For 13 crystals that contain nickel we tabulate the Debye temperature, longitudinal speed of sound and density. These are computed results, obtained with MACE-MPA-0 using MACE.

```
crystal             elastic Debye temperature (K)  longitudinal speed of sound (km/s)  density (g/cm³)
YCo4Ni (Cmmm)                               398.8                               5.514              7.7
NiCu6 (C2/m)                                354.4                               4.844              8.8
ScNbNi2 (Pm)                                285.9                               5.022              6.9
TiNiSi (P-62m)                              522.5                               6.904              5.7
TiAl2Ni (Heusler)                           484.3                               6.861              4.8
Cd2Co3Ni3C2 (Pmmm)                          408.9                               5.363              8.8
AlNiCuRu (P4mm)                             402.8                               5.644              8.4
NiCuIr2 (I4/mmm)                            347.0                               4.864             16.2
MnFeCoNi2 (Pm)                              461.2                               5.550              8.3
MgNiO2 (P-3m1)                              716.9                               7.919              4.9
V2NiS4 (C2/m)                               429.4                               5.575              4.6
NiIrSi4 (P4/mmm)                            332.4                               5.686              6.9
Al3CoNi4Si2 (Amm2)                          431.8                               6.357              6.2
```

The longitudinal speed of sound and the density tend to move in opposite directions: a higher longitudinal speed of sound mostly goes with a lower density. The trend does not hold for AlNiCuRu and ScNbNi2. Although the longitudinal speed of sound of AlNiCuRu is higher (5.644 km/s against 5.022 km/s), its density of 8.4 g/cm³ is higher than the 6.9 g/cm³ of ScNbNi2. Of the crystals in the table, 3 contain copper. Their longitudinal speed of sound averages 5.117 km/s, against 6.075 km/s for the others. The crystals NiCu6 and NiCuIr2 have nearly the same longitudinal speed of sound (4.844 km/s and 4.864 km/s) but clearly different densities (8.8 g/cm³ and 16.2 g/cm³).